Using SIESTA 5.4.2 and PW91, the densities of states near the Fermi level were calculated for 9 crystals that contain selenium, as listed in the table below. The structures used here come from an earlier relaxation with rev-vdW-DF2. The mean atomic mass needs no calculation, since the formula alone fixes it.

```
crystal     structure  DOS within 0.2 eV of the Fermi level (states/eV per atom)  mean atomic mass (u)
ZrWSeS3          P3m1                                                       0.28                  75.0
TiWSe2S2         P3m1                                                       0.32                  75.6
Al4Se3           R-3m                                                       0.36                  49.3
In4Se3           R-3m                                                       0.43                  99.5
ReMoSe4         P-6m2                                                       0.55                  99.7
PtWTe2Se2        P2/m                                                       0.59                 132.0
VPtTe2Se2        P2/m                                                       0.62                 109.9
NbPtTe2Se2       P2/m                                                       0.71                 116.9
TiReSe2S2        P3m1                                                       0.73                  76.0
```

The highest density of states near the Fermi level belongs to TiReSe2S2, and the lowest to ZrWSeS3. The density of states near the Fermi level mostly rises along with the mean atomic mass. PtWTe2Se2 does not fit this tendency. Its mean atomic mass is higher than that of TiReSe2S2 (132.0 u against 76.0 u), yet its density of states near the Fermi level is lower (0.59 states/eV per atom against 0.73 states/eV per atom).